# Calculated surface energy, electron affinity and band gap for films with (11-20) faces

We calculated the surface energy, electron affinity and band gap of 9 films with (11-20) faces with PBE, using GPAW, and collected the results in the table below.

| crystal | crystal structure | film | surface energy (J/m²) | electron affinity (eV) | band gap (eV) |
|---|---|---|---|---|---|
| BeSnAs2(11-20) | R3m | 4.0 Å | 0.5 | 4.37 | 0.8 |
| MgZnCdO3(11-20) | P3m1 | 5.0 Å | 1.0 | 4.10 | 1.4 |
| AlGa2Sb2As(11-20) | P3m1 | 4.3 Å | 0.4 | 3.75 | 1.3 |
| NaBiTe2(11-20) | R-3m | 9.0 Å | 0.3 | 3.67 | 1.2 |
| MnZnSO(11-20) | P3m1 | 3.6 Å | 0.3 | 3.57 | 0.5 |
| Mg2PBr(11-20) | R3m | 4.2 Å | 0.3 | 3.50 | 1.8 |
| CsRbICl(11-20) | R3m | 7.7 Å | 0.2 | 1.72 | 3.3 |
| Sr2H3I(11-20) | P-3m1 | 10.6 Å | 0.4 | 1.27 | 2.4 |
| BaCaF4(11-20) | R-3m | 8.4 Å | 0.3 | 0.94 | 5.5 |

Across the table, the electron affinity mostly decreased where the band gap increased. The tendency did not hold for MgZnCdO3(11-20) compared with MnZnSO(11-20): with a larger band gap (1.4 eV against 0.5 eV), MgZnCdO3(11-20) had a larger electron affinity, 4.10 eV against 3.57 eV. The electron affinity ranged from 0.94 eV for BaCaF4(11-20) to 4.37 eV for BeSnAs2(11-20).